The table below collects the calculated maximum atomic spin moment and density of states near the Fermi level of 10 crystals that contain phosphorus, obtained with PBEsol in SIESTA 5.4.2. All structures had first been relaxed with PBE. Mean atomic masses are taken from the formula rather than from the calculations.

| crystal | max. spin moment of an atom (μB) | mean atomic mass (u) | DOS within 0.2 eV of the Fermi level (states/eV per atom) |
|---|---|---|---|
| FeNiP (P-62m) | 1.45 | 49 | 0.659 |
| Mn3Pt3SbP2 (P-6) | 3.79 | 104 | 0.435 |
| NbMnP2 (P-3m1) | 2.12 | 52 | 0.575 |
| MnNiP (P-62m) | 2.38 | 48 | 0.660 |
| CaMgV2P4 (P4/mmm) | 1.28 | 36 | 0.770 |
| Mn2P (P-62m) | 2.63 | 47 | 0.901 |
| ZnFePBr (Cm) | 2.77 | 58 | 0.657 |
| Mn2AlP (P2_1) | 1.28 | 42 | 0.640 |
| CsMn2P2 (I4/mmm) | 1.81 | 61 | 0.668 |
| Mn3Ni3SbP2 (P-6) | 2.64 | 58 | 0.760 |

Where the maximum atomic spin moment is larger, the mean atomic mass is usually higher too. An exception appears with Mn2P and CsMn2P2. Although Mn2P has the larger maximum atomic spin moment (2.63 μB against 1.81 μB), its mean atomic mass of 47 u is lower than the 61 u of CsMn2P2.